Crystals that contain zinc: minimum direct gaps

For 10 crystals that contain zinc, the minimum direct gaps were calculated with HSE03, using the unnamed code. The results are given in the following table. The atomic positions and cell shapes were taken from an earlier relaxation with PBEsol. The mean atomic mass given in the table was not a result of the calculations but followed directly from the chemical formula.

| crystal | structure | mean atomic mass (u) | minimum direct gap (eV) |
|---|---|---|---|
| MgZnHgO3 | P3m1 | 56 | 0.8 |
| MgZnGeO3 | P3m1 | 35 | 1.5 |
| ZnO | wurtzite | 41 | 2.3 |
| MgZn7O8 | P3m1 | 38 | 2.5 |
| Mg2Zn3CdO6 | R3 | 38 | 2.7 |
| ZnIn2O4 | spinel | 51 | 2.7 |
| Mg7ZnS8 | Cmmm | 31 | 3.0 |
| Zn4SiGeO8 | I-4 | 35 | 4.1 |
| Mg3ZnO4 | Pm-3m | 25 | 5.0 |
| ZnAl2O4 | spinel | 26 | 5.7 |

On the whole, the mean atomic mass decreased as the minimum direct gap increased, so that crystals with a larger minimum direct gap mostly had a lower mean atomic mass. This did not hold for ZnIn2O4 and MgZnGeO3. The minimum direct gap of ZnIn2O4, 2.7 eV, exceeded that of MgZnGeO3, 1.5 eV, but the mean atomic mass of ZnIn2O4 was higher, at 51 u against 35 u. The minimum direct gap ranged from 0.8 eV for MgZnHgO3 to 5.7 eV for ZnAl2O4.